The following 11 crystals of space group Cm are listed with their degree of spin polarisation near the Fermi level, density of states near the Fermi level and maximum atomic spin moment, as calculated in the unnamed code with PBE. Some of these crystals exist only on paper. The calculations do not show whether each can be made.

```
crystal,degree of spin polarisation (%),DOS within 0.2 eV of the Fermi level (states/eV per atom),max. spin moment of an atom (μB)
Co5NiRu,41.47,1.4,1.800
NiCu2Ru,23.83,1.2,0.287
NiAgAuPd,60.46,1.0,0.481
NiCuAgPd,52.83,0.9,0.398
Fe2CoNi,60.86,0.9,2.610
HfFe5Ge2Sn2,26.06,0.7,2.452
VFe5Ge2Sn2,13.05,0.6,2.276
MnFe5Ge2Sn2,5.69,0.5,2.185
FeSnBi2O6,76.25,0.2,3.276
NaMn2HO5,88.34,0.1,2.491
MnSnBi2O6,16.96,0.1,3.776
```

The table shows a tendency toward a lower density of states near the Fermi level in crystals with a larger maximum atomic spin moment. Compare Fe2CoNi and MnFe5Ge2Sn2: maximum atomic spin moment 2.610 μB against 2.185 μB, density of states near the Fermi level 0.9 states/eV per atom against 0.5 states/eV per atom. Here the larger maximum atomic spin moment comes with a density of states near the Fermi level that is higher. A further exception is Co5NiRu. Its maximum atomic spin moment of 1.800 μB is larger than that of NiCuAgPd (0.398 μB), but its density of states near the Fermi level of 1.4 states/eV per atom is higher than the 0.9 states/eV per atom of NiCuAgPd. The mean maximum atomic spin moment is 1.115 μB among the 5 crystals that contain nickel and 2.743 μB among the others. The largest maximum atomic spin moment belongs to MnSnBi2O6, at 3.776 μB. The smallest belongs to NiCu2Ru, at 0.287 μB.